Films that contain copper compared by band gap, ionisation energy and electron affinity

For 12 films that contain copper, band gap, ionisation energy and electron affinity were calculated with PBEsol, using VASP 6.6.1. The results are collected below.

| crystal | crystal structure | film | band gap (eV) | ionisation energy (eV) | electron affinity (eV) |
|---|---|---|---|---|---|
| CaCuP(11-20) | P6_3/mmc | 4.0 Å | 0.95 | 3.84 | 2.895 |
| CuCl(110) | zinc blende | 5.6 Å | 1.45 | 5.34 | 3.892 |
| InCu3O2(0001) | R-3m | 13.1 Å | 0.27 | 4.32 | 4.056 |
| Cu2SiS3(110) | Cmc2_1 | 16.3 Å | 1.07 | 5.38 | 4.309 |
| CuAgS(010) | Cmcm | 6.7 Å | 0.47 | 4.94 | 4.478 |
| CdCu2SiTe4(100) | I-42m | 12.2 Å | 0.57 | 5.20 | 4.632 |
| GaInCu2O4(10-10) | P-3m1 | 10.9 Å | 0.42 | 5.13 | 4.709 |
| CdCu2GeSe4(100) | I-42m | 8.6 Å | 0.73 | 5.49 | 4.759 |
| CuSbS2(100) | Pnma | 12.0 Å | 0.26 | 5.11 | 4.849 |
| CuAgO(100) | P4_322 | 4.4 Å | 0.24 | 5.35 | 5.103 |
| LiCuS2(100) | Pnnm | 11.7 Å | 0.62 | 5.86 | 5.243 |
| AlIn2Cu3O6(100) | – | 14 Å, O at the surface | 0.18 | 5.73 | 5.557 |

No crystal in the table exceeds the ionisation energy of LiCuS2(100), 5.86 eV, and none falls below that of CaCuP(11-20), 3.84 eV. A higher ionisation energy tends to come with a larger electron affinity. Cu2SiS3(110) and CuSbS2(100) go against this. Cu2SiS3(110) has the higher ionisation energy (5.38 eV against 5.11 eV), yet its electron affinity, 4.309 eV, is smaller than that of CuSbS2(100), 4.849 eV. A further case is CuCl(110) against CuAgS(010). Although CuCl(110) has the higher ionisation energy (5.34 eV versus 4.94 eV), its electron affinity is smaller, at 3.892 eV compared with 4.478 eV for CuAgS(010). CuCl(110) and CuAgO(100) have nearly the same ionisation energy (5.34 eV and 5.35 eV) but clearly different electron affinities (3.892 eV and 5.103 eV).